**Point defects in crystals that contain zirconium: substitution energy and maximum gap near the Fermi level**

Calculations with PBEsol in the unnamed plane-wave code supplied the substitution energy and maximum gap near the Fermi level for the 14 point defects in crystals that contain zirconium listed here.

```
crystal      crystal structure                             defect  substitution energy (eV)  max. gap near the Fermi level (eV)
ZrSe2                   P2_1/c          N-doped, cell of 24 atoms                     1.275                                0.50
ZrTiP2Cl2                    –  Ga-doped, sheet, cell of 36 atoms                     2.224                                0.99
ZrSiO4                I4_1/amd         Ga-doped, cell of 36 atoms                     6.023                                4.57
ZrSO                    P4/nmm         Lu-doped, cell of 24 atoms                     0.640                                0.83
ZrGeO4                  P4/nbm         Bi-doped, cell of 24 atoms                     3.609                                2.15
Zr3GeO8                  I-42m         Nb-doped, cell of 24 atoms                     3.363                                2.98
Zr3HfO8                  I-42m         Ti-doped, cell of 24 atoms                     1.411                                3.38
ZrVF6                    Fm-3m         Ti-doped, cell of 32 atoms                    −0.935                                0.28
Ba2ZrO4                 I4/mmm         Sr-doped, cell of 35 atoms                     0.091                                3.02
ZrTiPb2O6                 P4mm         Cl-doped, cell of 30 atoms                     3.205                                2.48
ZrTiSe4                      –  Sb-doped, sheet, cell of 36 atoms                     2.113                                0.26
Zr2HfSnS2O6               Fmm2         Cu-doped, cell of 24 atoms                     8.562                                0.81
ZrO2                    rutile         Hf-doped, cell of 24 atoms                    −0.175                                3.62
Sr2ZrHfO6                 I4/m          N-doped, cell of 40 atoms                     5.661                                3.13
```

Within this set, maximum gap near the Fermi level and substitution energy vary without an evident link. For the 3 members of the table that contain hafnium, the mean substitution energy comes to 5.211 eV. The other crystals reach a mean of 1.948 eV.

Each defect is neutral, and its energy is calculated for atoms exchanged with the pure elements.